## Crystals of space group Pm that contain selenium: calculated band gap and formation energy

The following table gives the band gap and formation energy of 9 crystals of space group Pm that contain selenium, as calculated with PBE in VASP.

| crystal | band gap (eV) | formation energy (eV/atom) |
|---|---|---|
| Zn3HgTeSe2S | 0.0 | −0.48 |
| KNaH2Se2 | 2.3 | −0.62 |
| InSbTe2Se | 0.0 | −0.25 |
| Zn2Pb4Te5Se | 0.6 | −0.36 |
| CdHg5Se6 | 0.0 | −0.27 |
| Zn3PbTe2Se2 | 0.9 | −0.47 |
| ZnCd3TeSe2S | 0.3 | −0.58 |
| ZnCu3Se3S | 0.0 | −0.25 |
| Mg4Zn4TeSe7 | 1.0 | −0.91 |

Crystals with a higher formation energy generally had a smaller band gap. A comparison of Zn2Pb4Te5Se and Zn3HgTeSe2S gave a contrary result: Zn2Pb4Te5Se had a higher formation energy (−0.36 eV/atom, against −0.48 eV/atom for Zn3HgTeSe2S), but its band gap was larger (0.6 eV, against 0.0 eV). PBE commonly yields band gaps smaller than the measured ones.